### Formation energy, band gap and volume per atom of crystals of space group P-3m1

The following table summarizes the formation energy, band gap and volume per atom of 10 crystals of space group P-3m1, as calculated with CP2K at the rev-vdW-DF2 level. No calculation is involved in the mean atomic mass, which is fixed by the formula of each compound.

```
crystal	mean atomic mass (u)	formation energy (eV/atom)	band gap (eV)	volume per atom (Å³)
Y2Ge2Te5	106.8	-0.8333	0.98	31.7
Au2Ge2Te5	130.8	-0.1063	0.00	26.6
Cd3Pd2	110.0	-0.2701	0.00	20.1
Cs2PtF6	63.9	-2.2538	2.58	19.0
ZrW2S6	72.4	-1.0317	0.00	19.0
ReWS4	83.0	-0.6998	0.00	17.9
Rb2PtF6	53.3	-2.2371	2.54	16.5
K2PtF6	43.0	-2.2258	2.49	15.0
Na2PtF6	39.4	-2.0693	2.28	12.8
Ta2VC3	74.8	-0.6833	0.00	10.4
```

On the whole, crystals with a higher formation energy are found to have a smaller band gap. An exception is found for Y2Ge2Te5 and ZrW2S6. The formation energy of Y2Ge2Te5 is higher (-0.8333 eV/atom against -1.0317 eV/atom), yet its band gap is larger (0.98 eV against 0.00 eV). The mean band gap amounts to 2.47 eV for the 4 crystals that contain fluorine and to 0.16 eV for the others.